# Calculated density of states near the Fermi level, change in volume per atom and distance to the site's neighbours of point defects in crystals that contain lanthanum

For 9 point defects in crystals that contain lanthanum I calculated the density of states near the Fermi level, change in volume per atom and distance to the site's neighbours with PBEsol, using the unnamed plane-wave code, and the following table sets out the results.

```
crystal    crystal structure                                                             defect  DOS within 0.4 eV of the Fermi level (states/eV per atom)  change in volume (%)  mean distance to neighbours (Å)
La2BiO2               I4/mmm                                          F-doped, cell of 25 atoms                                                      0.180                 −1.05                            2.472
La2Al3In                Pmm2                                                           4.17% Zn                                                      0.578                 −0.05                            2.679
LaIrSi3                 I4mm                                         Pt-doped, cell of 25 atoms                                                      0.329                  0.24                            2.418
LaPd2Sb2              P4/nmm                                                           12.5% Ge                                                      0.436                 −1.69                            2.480
LaMgGa                 P-62m                                         Li-doped, cell of 27 atoms                                                      0.527                 −0.64                            3.227
LaAlNi4                P-6m2                                         Sn-doped, cell of 36 atoms                                                      0.665                  1.57                            2.516
LaGa2PtIr               Cmme                                         Sn-doped, cell of 30 atoms                                                      0.545                  1.43                            2.606
LaMnSi2                 Cmcm  Ba-doped, −1% biaxial strain in the (010) plane, cell of 32 atoms                                                      0.511                  0.92                            3.216
LaCuO3                  R-3c                                         Cl-doped, cell of 40 atoms                                                      0.284                  3.35                            2.155
```

Broadly, I see distance to the site's neighbours and density of states near the Fermi level rising and falling together here, in the sense that a larger distance to the site's neighbours tends to come with a higher density of states near the Fermi level. Not every pair fits. For Li-doped LaMgGa and Sn-doped LaAlNi4 the distance to the site's neighbours is 3.227 Å and 2.516 Å, the density of states near the Fermi level 0.527 states/eV per atom and 0.665 states/eV per atom, so Li-doped LaMgGa has the lower density of states near the Fermi level in spite of its larger distance to the site's neighbours. Ba-doped LaMnSi2 and Sn-doped LaGa2PtIr break the tendency too. I get a larger distance to the site's neighbours for Ba-doped LaMnSi2 (3.216 Å, compared with 2.606 Å for Sn-doped LaGa2PtIr), but the density of states near the Fermi level of Ba-doped LaMnSi2 is lower, at 0.511 states/eV per atom compared with 0.545 states/eV per atom. A near match in distance to the site's neighbours, 2.472 Å for F-doped La2BiO2 and 2.480 Å for LaPd2Sb2 with 12.5% Ge, does not carry over to the density of states near the Fermi level, which is 0.180 states/eV per atom and 0.436 states/eV per atom. At one end of the range in density of states near the Fermi level stands Sn-doped LaAlNi4 with 0.665 states/eV per atom, at the other F-doped La2BiO2 with 0.180 states/eV per atom.